**Computed minimum optical phonon frequency, elastic constant C11, Poisson's ratio and longitudinal speed of sound of crystals that contain yttrium**

Here are 12 crystals that contain yttrium. For each one we give the minimum optical phonon frequency, elastic constant C11, Poisson's ratio and longitudinal speed of sound, calculated with PET-OMAD-S+D3(BJ) in UPET 0.3.1.

| crystal | structure | min. optical phonon at Γ (cm⁻¹) | C11 (GPa) | Poisson's ratio | longitudinal speed of sound (km/s) |
|---|---|---|---|---|---|
| YAl4N5 | I4/m | -143.97 | 483.7 | 0.225 | 9.67 |
| Y2Al2In3N7 | R3m | 60.99 | 333.6 | 0.276 | 6.88 |
| YInB2N4 | R3m | 69.49 | 311.9 | 0.233 | 5.50 |
| Y3Sc2InN6 | P-3m1 | 79.61 | 351.5 | 0.234 | 7.50 |
| Y2ScGaN4 | R-3m | 84.69 | 327.4 | 0.302 | 7.07 |
| YAl2InN4 | R3m | 101.95 | 394.6 | 0.234 | 7.79 |
| Y2Sc2AlN5 | R3m | 107.97 | 372.8 | 0.219 | 8.47 |
| YSc2InN4 | P4mm | 111.45 | 385.7 | 0.227 | 7.77 |
| YScAl2N4 | R-3m | 114.16 | 424.9 | 0.231 | 9.05 |
| YScAl2N4 | P-42m | 132.84 | 226.4 | 0.374 | 7.50 |
| YSc2InN4 | I-4m2 | 141.62 | 354.2 | 0.225 | 7.67 |
| YScAlN3 | P3m1 | 149.36 | 378.5 | 0.235 | 8.56 |

Crystals with a higher elastic constant C11 tend to have a higher longitudinal speed of sound as well. Take Y2Al2In3N7 and YScAl2N4 (P-42m). The elastic constant C11 of Y2Al2In3N7 is higher, 333.6 GPa against 226.4 GPa. But its longitudinal speed of sound is lower, 6.88 km/s against 7.50 km/s. Compare YAl2InN4 with YScAlN3 as well. For YAl2InN4, the elastic constant C11 is higher: 394.6 GPa against 378.5 GPa. The longitudinal speed of sound of YAl2InN4 is lower all the same, with 7.79 km/s against 8.56 km/s.

Look at the table of phonon frequencies. A negative value there stands for an imaginary frequency. An imaginary frequency means the structure is not stable in this form.